Computed minimum direct gap and lattice parameter a, crystals of space group P3m1 that contain carbon

The table lists the minimum direct gap and lattice parameter a of 8 crystals of space group P3m1 that contain carbon, calculated with r2SCAN in VASP. Unlike the other columns, the mean atomic mass is fixed by the formula alone.

<table>
<tr><th>crystal</th><th>minimum direct gap (eV)</th><th>a (Å)</th><th>mean atomic mass (u)</th></tr>
<tr><td>AlSiCN</td><td>4.821</td><td>3.09</td><td>20.27</td></tr>
<tr><td>SiC7</td><td>3.713</td><td>2.66</td><td>14.02</td></tr>
<tr><td>SiC2</td><td>3.206</td><td>2.93</td><td>17.37</td></tr>
<tr><td>Hf2Si3C5</td><td>1.665</td><td>3.27</td><td>50.13</td></tr>
<tr><td>TiSi7C8</td><td>1.401</td><td>3.11</td><td>21.28</td></tr>
<tr><td>Si2PbC3</td><td>1.373</td><td>3.29</td><td>49.90</td></tr>
<tr><td>Si5PbC6</td><td>1.145</td><td>3.18</td><td>34.97</td></tr>
<tr><td>Ge2SnC3</td><td>0.616</td><td>3.35</td><td>50.00</td></tr>
</table>

Sorting by mean atomic mass shows a tendency: a higher mean atomic mass is usually paired with a larger lattice parameter a. The tendency does not hold for Hf2Si3C5 and Si2PbC3. Although Hf2Si3C5 has the higher mean atomic mass, 50.13 u against 49.90 u, its lattice parameter a of 3.27 Å is smaller than the 3.29 Å of Si2PbC3. The extremes of lattice parameter a are 3.35 Å for Ge2SnC3 and 2.66 Å for SiC7.